Calculated net spin moments per atom are given for 13 crystals that contain nickel, using PBE as implemented in FLEUR MaX-R8.1. Mean atomic masses follow directly from the chemical formulae and were not computed.

| crystal | mean atomic mass (u) | net moment per atom (μB) |
|---|---|---|
| Fe2Ni2PdPt (P2/m) | 88 | 1.279 |
| FeCo2Ni2Ru (Pc) | 65 | 1.130 |
| FeNiB2 (Amm2) | 34 | 0.291 |
| FeNi (C2/m) | 57 | 1.625 |
| MnFeNi3Pt3 (P-4m2) | 109 | 1.244 |
| Fe2Ni (Cmmm) | 57 | 1.907 |
| EuNi2As2 (I4/mmm) | 84 | 1.357 |
| Mn2Fe2CoNiPt2 (C2/m) | 91 | 1.909 |
| NiCu (CsCl type) | 61 | 0.103 |
| Ni3Ag (Fm-3m) | 71 | 0.382 |
| Fe2CoNi (P-6m2) | 57 | 1.820 |
| Al5CoNi2PtRu (Amm2) | 61 | 0.105 |
| AlCoNi6 (P4/mmm) | 55 | 0.581 |

Within this table, net spin moment per atom gives little indication of mean atomic mass. Crystals that contain iron (8 in total) have a mean net spin moment per atom of 1.401 μB, against 0.506 μB for the others.